**The calculated maximum atomic spin moments of a set of crystals of three elements**

Using optB86b-vdW in VASP, we calculated the maximum atomic spin moments of 15 crystals of three elements, and the results are collected in the table below. The crystal structures had already been relaxed with PBE before these calculations were made. The mean atomic mass needs no calculation of this kind, as it follows from the formula alone.

| crystal | structure | mean atomic mass (u) | max. spin moment of an atom (μB) |
|---|---|---|---|
| CoRuH3 | Cmcm | 32.6 | 1.4 |
| HfVO4 | I4_1md | 48.9 | 1.0 |
| TiBrCl | P4/nmm | 54.4 | 1.6 |
| Fe3Co4Ni5 | Pmmm | 58.1 | 2.7 |
| MnCoNi6 | P4/mmm | 58.3 | 3.3 |
| TiCo4Ge | P-6m2 | 59.4 | 0.0 |
| Mn3TeS2 | P3m1 | 59.4 | 4.3 |
| Ti6AgAu | Fm-3m | 74.0 | 0.1 |
| LaFe4As12 | Im-3 | 74.2 | 0.2 |
| Fe3Co4Pd5 | Pmmm | 77.9 | 3.0 |
| K2ReBr6 | Fm-3m | 82.6 | 2.3 |
| Co4PtGe | P-6m2 | 83.9 | 1.6 |
| MnNi2Pt | C2/m | 91.9 | 3.4 |
| FeNi2Pt | C2/m | 92.1 | 2.8 |
| Ni2CuIr | Pmmm | 93.3 | 0.1 |

For maximum atomic spin moment, Mn3TeS2 sits at the upper end of the table with 4.3 μB and TiCo4Ge at the lower end with 0.0 μB. Knowing the mean atomic mass of a crystal in this table tells one little about its maximum atomic spin moment. Averaged over the 3 crystals that contain manganese, the maximum atomic spin moment is 3.7 μB. For the others, it is 1.4 μB.